**Computed densities of states near the Fermi level of crystals that contain silicon**

I calculated the densities of states near the Fermi level of 12 crystals that contain silicon with PBE in CP2K 2026.2, and the results are in the table below. The crystal structures were relaxed beforehand with a different method, PBEsol. Unlike the other columns, the mean atomic mass was not calculated but taken from the formula.

| crystal | structure | DOS within 0.2 eV of the Fermi level (states/eV per atom) | mean atomic mass (u) |
|---|---|---|---|
| ZrNbSi2 | R-3m | 0.544 | 60 |
| TaSi3C4 | Pm | 0.220 | 39 |
| TiNbSiGe | Pmmm | 0.542 | 60 |
| CoNiSi2 | P2_1 | 0.408 | 43 |
| NbSi2 | P6_222 | 0.381 | 50 |
| CoNi5Si2Ge | Amm2 | 0.526 | 53 |
| IrSi | Pnma | 0.402 | 110 |
| ZrSi2SnC2 | Imm2 | 0.447 | 48 |
| LuCu2Si2 | I4/mmm | 0.197 | 72 |
| CoNiSiGe | Pmm2 | 0.523 | 55 |
| Co3PdSi4 | R3 | 0.431 | 49 |
| MoSiGe | P4/mmm | 0.142 | 66 |

Of all the crystals here, ZrNbSi2 has the highest density of states near the Fermi level (0.544 states/eV per atom), while MoSiGe has the lowest (0.142 states/eV per atom). Knowing the density of states near the Fermi level of one of these crystals doesn't tell you much about its mean atomic mass. Although CoNiSi2 and IrSi are close in density of states near the Fermi level (0.408 states/eV per atom against 0.402 states/eV per atom), their mean atomic masses are well apart, at 43 u and 110 u.